# Computed defect formation energy and maximum gap near the Fermi level, point defects in crystals that contain sodium

Given: the defect formation energy and maximum gap near the Fermi level of 11 point defects in crystals that contain sodium, as calculated with r2SCAN in VASP.

```
crystal     crystal structure                                       defect  defect formation energy (eV)  max. gap near the Fermi level (eV)
RbNaF2                   R-3m            Na interstitial, cell of 29 atoms                           2.6                                6.45
Na2SO4                   Fddd            Na interstitial, cell of 43 atoms                           3.3                                5.83
NaLaZr2O6                Imm2          La-on-Na antisite, cell of 40 atoms                          −0.2                                4.36
NaLi3S2                 Fd-3m             F interstitial, cell of 25 atoms                          −1.9                                3.66
Na7Al3O8                  P-1   Na vacancy (site 4 of 7), cell of 35 atoms                           4.0                                3.53
NaLiNb2O6                  R3          Nb-on-Na antisite, cell of 40 atoms                           2.4                                2.53
NaMgAs                 P4/nmm                 Mg vacancy, cell of 47 atoms                           3.4                                1.69
NaCrS2                   R-3m                 Na vacancy, cell of 27 atoms                           2.9                                1.64
Na6S5O                   P31m  Na vacancy (11-fold site), cell of 35 atoms                           2.4                                1.37
Na4Mg4Sb3P                 Cm   Na vacancy (site 4 of 4), cell of 47 atoms                           1.8                                1.02
Na2LiRh3O6               C2/m          Rh-on-Na antisite, cell of 36 atoms                           4.8                                1.00
```

No clear link between defect formation energy and maximum gap near the Fermi level appears in these data. Of these, the Na interstitial in RbNaF2 has the largest maximum gap near the Fermi level (6.45 eV) and the Rh-on-Na antisite in Na2LiRh3O6 the smallest maximum gap near the Fermi level (1.00 eV). Neutral defects only, with energies for exchange of atoms with the pure elements.